Gathered in the table are 12 crystals that contain oxygen, together with their volume per atom, Young's modulus and elastic constant C13 as calculated with MACE 0.3.16 using MACE-MPA-0+D3(BJ). Only the mean atomic mass is independent of the calculations, being determined by the formula alone.

| crystal | volume per atom (Å³) | Young's modulus (GPa) | C13 (GPa) | mean atomic mass (u) |
|---|---|---|---|---|
| RbKSn2O3 (R-3m) | 23.1 | 44 | 6.1 | 58.57 |
| ScGaO3 (P3m1) | 11.9 | 132 | 35.8 | 32.54 |
| YInCO (P6_3mc) | 16.1 | 137 | 65.3 | 57.93 |
| Ce2CdSnO6 (R3) | 15.4 | 78 | 65.3 | 60.74 |
| NaNbO3 (P4/mbm) | 12.2 | 240 | 70.4 | 32.78 |
| Mg2SiGeO6 (R3) | 9.3 | 282 | 78.5 | 24.53 |
| LaTaPb2O6 (R-3) | 15.6 | 97 | 81.2 | 83.03 |
| ScInCdO4 (R3m) | 13.9 | 91 | 85.2 | 48.03 |
| YScCO (P6_3mc) | 15.3 | 142 | 95.4 | 40.47 |
| Zn2Al3GaO8 (R-3m) | 9.8 | 241 | 112.6 | 29.24 |
| La2ZnSiO6 (P4/mmm) | 11.3 | 240 | 118.0 | 46.73 |
| GeO2 (rutile) | 9.6 | 333 | 147.9 | 34.88 |

On the whole, the elastic constant C13 and the Young's modulus rise together: where the elastic constant C13 is higher, the Young's modulus is usually higher too. One pair that goes against it is ScInCdO4 and YInCO. Although ScInCdO4 has the higher elastic constant C13, 85.2 GPa compared with 65.3 GPa, its Young's modulus of 91 GPa is lower than the 137 GPa of YInCO. A further exception is found in YScCO and Mg2SiGeO6: YScCO has the higher elastic constant C13 (95.4 GPa against 78.5 GPa), yet its Young's modulus of 142 GPa is lower than the 282 GPa of Mg2SiGeO6. The elastic constant C13 spans the range from 6.1 GPa for RbKSn2O3 to 147.9 GPa for GeO2.